Tabulated distance to the site's neighbours, maximum gap near the Fermi level and change in volume per atom of point defects in crystals that contain germanium

This table collects the distance to the site's neighbours, maximum gap near the Fermi level and change in volume per atom of 10 point defects in crystals that contain germanium. Each value was calculated in VASP with r2SCAN+rVV10.

| crystal | crystal structure | defect | mean distance to neighbours (Å) | max. gap near the Fermi level (eV) | change in volume (%) |
|---|---|---|---|---|---|
| Ge | diamond | Sn-doped, cell of 32 atoms | 2.59 | 0.3 | 1.49 |
| Si5Ge3 | Cmm2 | 10% Ga | 2.39 | 0.3 | 0.87 |
| PdGeS3 | C2/m | 25% Pt | 2.33 | 1.3 | 0.14 |
| ScGe2SbTe5 | P3m1 | 5% Cl | 3.03 | 0.5 | 0.11 |
| GeBiSbS4 | R3m | Pb-doped, cell of 28 atoms | 2.90 | 0.5 | -0.03 |
| Sc2Ge2Te5 | P-3m1 | 5% Sb | 2.94 | 0.7 | -0.67 |
| Ge4Se3S | Pm | 6.25% Al | 2.46 | 0.5 | -0.96 |
| Ge2Sn2Se3S | Pm | 16.7% As | 2.80 | 0.3 | -1.97 |
| Ge2Bi2Te5 | P-3m1 | As-doped, cell of 36 atoms | 2.91 | 0.7 | -2.10 |
| GeSe | Pnma | 12.5% Pt | 2.43 | 0.5 | -2.86 |

The largest distance to the site's neighbours in the table belongs to ScGe2SbTe5 with 5% Cl (3.03 Å), the smallest to PdGeS3 with 25% Pt (2.33 Å). The change in volume per atom and the distance to the site's neighbours show no clear relation in this table. Averaged over the 3 crystals that contain tellurium, the distance to the site's neighbours is 2.96 Å. For the remaining crystals the mean is 2.56 Å.